Each row gives minimum direct gap and electron affinity for one of 7 films with (11-20) faces. The numbers were calculated with PBE+D3, using VASP. Structure relaxation was done separately, with LDA.

| crystal | crystal structure | film | minimum direct gap (eV) | electron affinity (eV) |
|---|---|---|---|---|
| MgHgSe2(11-20) | P3m1 | 4.3 Å | 2.20 | 3.7 |
| CdHgSeS(11-20) | R3m | 4.2 Å | 1.56 | 3.9 |
| Ge3C(11-20) | P3m1 | 8.9 Å | 0.25 | 4.3 |
| Li3Sb(11-20) | P6_3/mmc | 6.8 Å | 0.89 | 3.3 |
| Hg2TeS(11-20) | R3m | 8.7 Å | 0.71 | 4.4 |
| ZnCdO2(11-20) | R3m | 10.0 Å | 0.71 | 4.9 |
| CsICl2(11-20) | R-3m | 12.0 Å | 2.37 | 3.5 |

The largest electron affinity in the table belongs to ZnCdO2(11-20), at 4.9 eV. The smallest belongs to Li3Sb(11-20), at 3.3 eV. A larger electron affinity mostly goes with a smaller minimum direct gap here. MgHgSe2(11-20) breaks the pattern when set beside Li3Sb(11-20). Its electron affinity is larger (3.7 eV against 3.3 eV). Its minimum direct gap, however, is larger (2.20 eV against 0.89 eV).